**Calculated net spin moment per atom, lattice parameter a and lattice parameter b for crystals of space group Ibam that contain phosphorus**

This memo covers 8 crystals of space group Ibam that contain phosphorus. For each one the table gives the net spin moment per atom, lattice parameter a and lattice parameter b, calculated with PBE+U in VASP 6.6.1.

| crystal | net moment per atom (μB) | a (Å) | b (Å) |
|---|---|---|---|
| KEu2GaP2 | 2.3 | 6.406 | 16.590 |
| Gd2V2Cr2P5 | 1.0 | 7.663 | 16.280 |
| NaEu2AlP2 | 0.0 | 7.741 | 13.055 |
| Eu2GeP2 | 2.9 | 6.422 | 12.566 |
| Eu2Cu2RuP4 | 0.0 | 9.410 | 11.856 |
| Eu2Cu3P4 | 1.5 | 9.385 | 11.815 |
| Eu2Pd3P5 | 1.4 | 9.858 | 11.657 |
| Gd2Cu3P4 | 0.0 | 9.865 | 11.091 |

No crystal in the table exceeds Gd2Cu3P4 in lattice parameter a (9.865 Å), and none falls below KEu2GaP2 (6.406 Å). Sorting the table by lattice parameter b puts most crystals in roughly the reverse order by lattice parameter a, so a larger lattice parameter b usually means a smaller lattice parameter a.

Not every crystal fits. Compared with Eu2GeP2, Gd2V2Cr2P5 has a larger lattice parameter b (16.280 Å versus 12.566 Å) but a larger lattice parameter a (7.663 Å versus 6.422 Å). Averaged over the 3 crystals that contain copper, the lattice parameter a is 9.553 Å, against 7.618 Å for the rest.